**Minimum direct gap and effective electron mass of crystals of three elements**

All entries are calculated values: the minimum direct gap and effective electron mass of 8 crystals of three elements, computed with PBEsol using SIESTA. Prior to these calculations, all structures were relaxed with HSE06.

| crystal | structure | minimum direct gap (eV) | electron mass (mₑ) |
|---|---|---|---|
| LiTaO3 | R3c | 3.722 | 0.953 |
| Si3Ge3N8 | C2 | 3.238 | 0.455 |
| Ba3SnO4 | Amm2 | 2.356 | 1.069 |
| CuBSe2 | I-42d | 1.673 | 0.400 |
| ScInS2 | P6_3/mmc | 1.375 | 0.394 |
| Sr2MgSb2 | Cmc2_1 | 1.173 | 0.270 |
| Li3VTe4 | P-43m | 1.109 | 1.833 |
| VAg3Te4 | P-43m | 0.497 | 2.440 |

The effective electron mass shows no systematic dependence on the minimum direct gap for these crystals. Among these crystals, VAg3Te4 has the largest effective electron mass (2.440 mₑ) and Sr2MgSb2 the smallest effective electron mass (0.270 mₑ).